For 10 crystals that contain copper, I give the density of states near the Fermi level and Fermi velocity below. These are calculated values, obtained with rSCAN as implemented in GPAW. The crystal structures were relaxed beforehand with PBEsol. The column for mean atomic mass is derived from each formula, not computed.

| crystal | DOS within 0.2 eV of the Fermi level (states/eV per atom) | mean atomic mass (u) | mean Fermi velocity (×10⁵ m/s) |
|---|---|---|---|
| CuAgPdSn (F-43m) | 0.3 | 99.14 | 11.09 |
| AlCu (P4/nmm) | 0.2 | 45.26 | 9.20 |
| CoCuAgSn (F-43m) | 0.3 | 87.26 | 7.57 |
| CoCu2 (fluorite) | 0.4 | 62.01 | 6.65 |
| ZrZnCu2 (Heusler) | 0.3 | 70.92 | 5.93 |
| AlCuTe2 (R-3m) | 0.4 | 86.43 | 5.73 |
| CuRu (P4/mmm) | 1.3 | 82.31 | 4.00 |
| Cu2SeBr (R3m) | 0.5 | 71.49 | 3.94 |
| CuO (P4_2/mmc) | 0.5 | 39.77 | 3.10 |
| NiCu (P3m1) | 1.0 | 61.12 | 3.08 |

On the whole, a higher Fermi velocity mostly comes with a lower density of states near the Fermi level here. CuRu and CuO do not fit the tendency. With 4.00 ×10⁵ m/s against 3.10 ×10⁵ m/s, CuRu has the higher Fermi velocity, while its density of states near the Fermi level of 1.3 states/eV per atom is higher than the 0.5 states/eV per atom of CuO. With Fermi velocities of 4.00 ×10⁵ m/s and 3.94 ×10⁵ m/s, CuRu and Cu2SeBr are almost alike. Their densities of states near the Fermi level, 1.3 states/eV per atom and 0.5 states/eV per atom, are not.